The change in volume per atom and distance to the site's neighbours given here for 19 point defects in crystals that contain niobium are results of MACE-MPA-0 calculations run in MACE.

```json
[
  {"crystal": "TaNb2N3", "crystal structure": "Amm2", "defect": "11.1% W", "change in volume (%)": -0.30, "mean distance to neighbours (Å)": 2.21},
  {"crystal": "Hf4NbC5", "crystal structure": "I4/mmm", "defect": "10% O", "change in volume (%)": -0.67, "mean distance to neighbours (Å)": 2.34},
  {"crystal": "Nb6BiSb", "crystal structure": "Pm-3", "defect": "Cd-doped, cell of 32 atoms", "change in volume (%)": 0.16, "mean distance to neighbours (Å)": 3.01},
  {"crystal": "Ba2LaNbO6", "crystal structure": "C2/m", "defect": "16.7% Sn", "change in volume (%)": 0.23, "mean distance to neighbours (Å)": 2.11},
  {"crystal": "TaNbAl2O8", "crystal structure": "Pnc2", "defect": "Hf-doped, cell of 48 atoms", "change in volume (%)": 0.91, "mean distance to neighbours (Å)": 2.10},
  {"crystal": "Nb2Mo2CN3", "crystal structure": "P3m1", "defect": "25% V", "change in volume (%)": -2.74, "mean distance to neighbours (Å)": 2.12},
  {"crystal": "Nb3In", "crystal structure": "Pm-3n", "defect": "Ga-doped, cell of 32 atoms", "change in volume (%)": -1.06, "mean distance to neighbours (Å)": 2.87},
  {"crystal": "Nb4CoSi", "crystal structure": "P4/mcc", "defect": "Al-doped, cell of 24 atoms", "change in volume (%)": 0.79, "mean distance to neighbours (Å)": 2.69},
  {"crystal": "LaNbSi2O8", "crystal structure": "I-4m2", "defect": "Al-doped, cell of 48 atoms", "change in volume (%)": 0.59, "mean distance to neighbours (Å)": 1.82},
  {"crystal": "NbSiC2", "crystal structure": "P3m1", "defect": "25% Ga", "change in volume (%)": 2.98, "mean distance to neighbours (Å)": 2.03},
  {"crystal": "TiTa2NbCo8", "crystal structure": "P3m1", "defect": "4.17% Al", "change in volume (%)": 0.56, "mean distance to neighbours (Å)": 2.40},
  {"crystal": "TaNbN2", "crystal structure": "Imm2", "defect": "C-doped, cell of 32 atoms", "change in volume (%)": 0.34, "mean distance to neighbours (Å)": 2.23},
  {"crystal": "Nb3Ga3N8", "crystal structure": "Pm", "defect": "Ge-doped, cell of 28 atoms", "change in volume (%)": -1.12, "mean distance to neighbours (Å)": 1.89},
  {"crystal": "Zr3Ti4NbN8", "crystal structure": "Pm", "defect": "12.5% S", "change in volume (%)": 6.20, "mean distance to neighbours (Å)": 2.48},
  {"crystal": "NbCo4Mo", "crystal structure": "F-43m", "defect": "25% Fe", "change in volume (%)": 1.43, "mean distance to neighbours (Å)": 2.36},
  {"crystal": "Li2TaNbO6", "crystal structure": "R3", "defect": "Re-doped, cell of 40 atoms", "change in volume (%)": -0.32, "mean distance to neighbours (Å)": 1.96},
  {"crystal": "NbCoCu", "crystal structure": "Imma", "defect": "12.5% Mn", "change in volume (%)": -0.28, "mean distance to neighbours (Å)": 2.84},
  {"crystal": "Nb", "crystal structure": "bcc", "defect": "6.25% V", "change in volume (%)": -1.52, "mean distance to neighbours (Å)": 2.83},
  {"crystal": "Ba3ZrNb2O9", "crystal structure": "P-3m1", "defect": "25% Bi", "change in volume (%)": 5.74, "mean distance to neighbours (Å)": 2.38}
]
```

In this set, the distance to the site's neighbours does not follow the change in volume per atom in any clear way. Crystals that contain oxygen, 5 in number, have a mean distance to the site's neighbours of 2.07 Å, while the rest average 2.45 Å.